Using UPET 0.3.1 with PET-MAD-S 1.6, we obtained the Young's modulus and maximum zone-centre phonon frequency without LO shift of 9 crystals that contain indium, listed in the table below.

| crystal | Young's modulus (GPa) | max. phonon at Γ, no LO shift (cm⁻¹) |
|---|---|---|
| NaIn3Sb2Te2 (P-4m2) | 17 | 193.4 |
| In2AgBiSe2 (I-4m2) | 35 | 192.0 |
| Mg3In3Si2 (Pm) | 35 | 288.7 |
| In7Sb6As (R3m) | 56 | 210.2 |
| GaInSb2 (P-4m2) | 61 | 203.4 |
| Ga4In3As7 (R3m) | 82 | 266.9 |
| AlGa3In4AsN7 (Pm) | 176 | 704.1 |
| LuScInN3 (I4mm) | 315 | 584.7 |
| Y2Sc5InN8 (P4/mmm) | 323 | 625.4 |

Y2Sc5InN8 reaches the highest Young's modulus in the table (323 GPa), while NaIn3Sb2Te2 has the lowest (17 GPa). In most pairs of crystals, the one with the higher maximum zone-centre phonon frequency without LO shift also has the higher Young's modulus. Mg3In3Si2 and GaInSb2 go against this tendency. Mg3In3Si2 has the higher maximum zone-centre phonon frequency without LO shift (288.7 cm⁻¹ against 203.4 cm⁻¹), yet its Young's modulus, 35 GPa, is lower than that of GaInSb2, 61 GPa. Averaged over the 3 crystals that contain nitrogen, the Young's modulus is 271 GPa. The remaining crystals average 48 GPa.